# Crystals of two elements: elastic constant C13, maximum zone-centre phonon frequency without LO shift, Poisson's ratio and bulk modulus

We calculated the elastic constant C13, maximum zone-centre phonon frequency without LO shift, Poisson's ratio and bulk modulus of 14 crystals of two elements with r2SCAN. The runs were done in the unnamed code. The table shows the results.

```
crystal  structure  C13 (GPa)  max. phonon at Γ, no LO shift (cm⁻¹)  Poisson's ratio  bulk modulus (GPa)
TaN       wurtzite      215.0                                 660.2            0.363               263.6
NbO2        I4_1/a      176.8                                 776.6            0.330               237.9
Nb2W3         R-3m      204.6                                 248.1            0.327               256.3
Nb2W3       I4/mmm      166.2                                 254.3            0.321               255.2
LiPt5       P6/mmm      129.4                                 247.2            0.321               178.8
Gd2O3        P-4m2       58.2                                 566.0            0.319               112.6
W5Mo3          R32      236.9                                 268.8            0.314               296.9
ThSb2       P4/nmm       48.9                                 138.0            0.305                77.4
Ti3Ru2      I4/mmm      112.0                                 332.2            0.276               195.9
ZrSe     NiAs type       87.8                                 218.7            0.257               124.0
ZrTe     NiAs type       78.1                                 189.9            0.252                99.0
MoSi2       P6_222      129.2                                 418.3            0.202               221.7
NbAl3       I4/mmm       51.1                                 365.8            0.170               136.5
VB2         P6/mmm      124.9                                 935.9            0.164               296.0
```

Crystals with a higher elastic constant C13 mostly have a higher bulk modulus. One exception is NbO2. It has a higher elastic constant C13 than VB2 (176.8 GPa against 124.9 GPa), but a lower bulk modulus (237.9 GPa against 296.0 GPa). Compare also ZrTe with NbAl3. ZrTe has the higher elastic constant C13 of the two (78.1 GPa and 51.1 GPa). Even so, the bulk modulus of ZrTe is lower: 99.0 GPa, against 136.5 GPa for NbAl3. The largest value of the bulk modulus is 296.9 GPa, for W5Mo3. The smallest is 77.4 GPa, for ThSb2. Split the table into the 3 crystals that contain tungsten and the rest. The mean bulk modulus is 269.5 GPa for the first group and 176.7 GPa for the second.